## Minimum direct gap, ionisation energy and electron affinity for a set of films with (0001) faces

This table holds calculated values of the minimum direct gap, ionisation energy and electron affinity for 11 films with (0001) faces. All calculations used r2SCAN and were run in VASP. The crystal structures were relaxed beforehand with PBEsol, a different method from the one used for these values.

| crystal | crystal structure | film | minimum direct gap (eV) | ionisation energy (eV) | electron affinity (eV) |
|---|---|---|---|---|---|
| Sn(0001) | P6_3/mmc | 7.6 Å, H-capped | 0.4 | 4.72 | 4.3 |
| In2O3(0001) | R-3c | 4.9 Å | 1.7 | 5.78 | 4.1 |
| Rh2O3(0001) | R-3c | 6.9 Å | 0.6 | 5.02 | 4.5 |
| CaMg2Sb2(0001) | P-3m1 | 7.5 Å | 2.2 | 4.11 | 2.3 |
| Lu2O3(0001) | P-3m1 | 11.3 Å | 4.8 | 6.99 | 2.3 |
| Na3Sb(0001) | P6_3/mmc | 18.9 Å | 1.0 | 2.90 | 1.9 |
| Si3N4(0001) | – | 7 Å, N at the surface | 2.4 | 6.01 | 3.6 |
| GeSn(0001) | R-3m | 7.1 Å, H-capped | 0.4 | 4.73 | 4.3 |
| Al2O3(0001) | P3_121 | 5.5 Å | 4.3 | 7.18 | 3.0 |
| MgGeO3(0001) | R-3 | 9.2 Å | 4.7 | 6.15 | 1.6 |
| SiO2(0001) | P3_121 | 7.3 Å | 4.3 | 8.86 | 4.6 |

As a rule, the minimum direct gap tends to be larger where the ionisation energy is higher. An example that does not fit is Rh2O3(0001), whose ionisation energy (5.02 eV) is higher than that of CaMg2Sb2(0001) (4.11 eV), although its minimum direct gap (0.6 eV) is smaller than that of CaMg2Sb2(0001) (2.2 eV). A further exception is GeSn(0001) compared with Na3Sb(0001). The ionisation energy of GeSn(0001) is higher (4.73 eV versus 2.90 eV), while its minimum direct gap is smaller (0.4 eV versus 1.0 eV). Splitting the table helps here: 6 crystals contain oxygen, with a mean minimum direct gap of 3.4 eV, while the other crystals average 1.3 eV.